Computed values for gallium-doped crystals: density of states near the Fermi level and distance to the site's neighbours

The table lists the density of states near the Fermi level and distance to the site's neighbours of 15 gallium-doped crystals. All values were calculated with rev-vdW-DF2 in VASP 6.6.1.

\begin{tabular}{lrrrr}
\hline
crystal & crystal structure & defect & DOS within 0.4 eV of the Fermi level (states/eV per atom) & mean distance to neighbours (Å) \\
\hline
CuSn3O4 & P4mm & Ga-doped, cell of 32 atoms & 0.122 & 1.91 \\
ZrWTe2Se2 & P3m1 & Ga-doped, cell of 24 atoms & 0.205 & 2.77 \\
Pt3TeSe5 & P31m & Ga-doped, cell of 27 atoms & 0.318 & 2.62 \\
TaWTeSe3 & P3m1 & Ga-doped, cell of 24 atoms & 0.544 & 2.76 \\
GeSnSe4 & P-3m1 & Ga-doped, cell of 24 atoms & 0.468 & 2.63 \\
NbWTe2S2 & P-6m2 & Ga-doped, cell of 24 atoms & 0.469 & 2.83 \\
PtGeSb2Te5 & P3m1 & Ga-doped, cell of 36 atoms & 0.507 & 3.01 \\
TiPtSe2S2 & P-3m1 & Ga-doped, cell of 24 atoms & 0.298 & 2.46 \\
TaWTe4 & P-6m2 & Ga-doped, cell of 24 atoms & 0.640 & 2.82 \\
Pt2Se3S & Pm & Ga-doped, cell of 24 atoms & 0.217 & 2.56 \\
FeI2 & CdI2 type & Ga-doped, cell of 24 atoms & 0.932 & 2.86 \\
TaSnSeS3 & Pm & Ga-doped, cell of 24 atoms & 0.296 & 2.58 \\
PtSe2 & CdI2 type & Ga-doped, cell of 27 atoms & 0.280 & 2.58 \\
PtSeS & P-3m1 & Ga-doped, cell of 24 atoms & 0.220 & 2.54 \\
PtSnSe4 & P-3m1 & Ga-doped, cell of 24 atoms & 0.219 & 2.64 \\
\hline
\end{tabular}

The distance to the site's neighbours and the density of states near the Fermi level tend to rise together. A larger distance to the site's neighbours is mostly found with a higher density of states near the Fermi level. Ga-doped ZrWTe2Se2 is an exception. Its distance to the site's neighbours is larger than that of Ga-doped TiPtSe2S2 (2.77 Å against 2.46 Å). Yet its density of states near the Fermi level, 0.205 states/eV per atom, is lower than that of Ga-doped TiPtSe2S2, 0.298 states/eV per atom. At the top of the range in distance to the site's neighbours stands Ga-doped PtGeSb2Te5, with 3.01 Å. At the bottom stands Ga-doped CuSn3O4, with 1.91 Å.